### Crystals of three elements: band gap and Young's modulus

The values in the following table are band gap and Young's modulus for 8 crystals of three elements, all computed with optPBE-vdW in VASP.

| crystal | band gap (eV) | Young's modulus (GPa) |
|---|---|---|
| TiVN2 (P4/mmm) | 0.0 | 423.30 |
| InAuPd2 (P4/mmm) | 0.0 | 130.85 |
| SrAgO2 (P4/mmm) | 0.0 | 122.15 |
| InCuO2 (R-3m) | 0.3 | 97.28 |
| SnPb3O6 (R3) | 1.5 | 60.67 |
| SiSbTe3 (R-3) | 0.5 | 27.89 |
| NaAlTe2 (I-42d) | 2.1 | 20.22 |
| SiTeS (Ima2) | 1.0 | 14.42 |

There is a tendency for the band gap to go down as the Young's modulus goes up, with some exceptions. The tendency does not hold for SnPb3O6 and SiSbTe3. Although SnPb3O6 has the higher Young's modulus, 60.67 GPa compared with 27.89 GPa, its band gap of 1.5 eV is larger than the 0.5 eV of SiSbTe3. The mean band gap is 1.2 eV for the 3 crystals that contain tellurium and 0.4 eV for the rest.